# Calculated ionisation energy, band gap and electron affinity of single layers

The table below lists the ionisation energy, band gap and electron affinity of 10 single layers, all calculated with LDA in GPAW. Before these calculations, the structures were relaxed with a different method, r2SCAN.

| crystal | ionisation energy (eV) | band gap (eV) | electron affinity (eV) |
|---|---|---|---|
| SnO | 5.7 | 2.953 | 2.75 |
| GaSe | 5.8 | 1.768 | 4.01 |
| CdBr2 | 7.4 | 3.271 | 4.12 |
| WMo2Se6 | 5.6 | 1.432 | 4.13 |
| Al3Se2S | 6.1 | 1.872 | 4.19 |
| CdCl2 | 8.2 | 3.884 | 4.31 |
| WMoS4 | 6.1 | 1.651 | 4.42 |
| SnSeS | 6.4 | 0.867 | 5.53 |
| GeSnSe4 | 6.0 | 0.192 | 5.85 |
| HfSn3S8 | 6.8 | 0.654 | 6.13 |

The band gap and the electron affinity run roughly against each other: a larger band gap usually comes with a smaller electron affinity. An exception is found in CdCl2 and GaSe, where the crystal with the larger band gap, CdCl2 (3.884 eV against 1.768 eV), has the larger electron affinity, 4.31 eV against 4.01 eV.

Taking the 5 crystals that contain selenium as one group and the rest as another, the mean band gap comes to 1.226 eV and 2.483 eV. Of the crystals listed, CdCl2 has the largest band gap, 3.884 eV, and GeSnSe4 the smallest, 0.192 eV.